Calculated minimum direct gap and volume per atom of crystals of space group R-3m

Calculated minimum direct gap and volume per atom for 7 crystals of space group R-3m. Method: LDA. Code: SIESTA. Mean atomic mass was taken from the chemical formula. No calculation involved. Densities here are likely slightly too high. LDA usually gives volumes slightly smaller than measured.

| crystal | minimum direct gap (eV) | mean atomic mass (u) | volume per atom (Å³) |
|---|---|---|---|
| K2BrCl | 4.63 | 48.39 | 30.329 |
| LiSbTe2 | 0.69 | 95.97 | 27.099 |
| InTlS2 | 0.97 | 95.83 | 23.040 |
| BaZnF4 | 4.65 | 46.45 | 14.029 |
| Y3InN4 | 1.36 | 54.70 | 13.607 |
| BS | 3.03 | 21.44 | 13.067 |
| Ca3P2O8 | 5.55 | 23.86 | 10.798 |

Where the mean atomic mass is higher, the minimum direct gap is mostly smaller. Not all pairs follow. For BaZnF4, mean atomic mass is 46.45 u and minimum direct gap is 4.65 eV. For BS, mean atomic mass is 21.44 u and minimum direct gap is 3.03 eV. So the higher mean atomic mass comes with the larger minimum direct gap here. For minimum direct gap, Ca3P2O8 is at the top with 5.55 eV and LiSbTe2 at the bottom with 0.69 eV.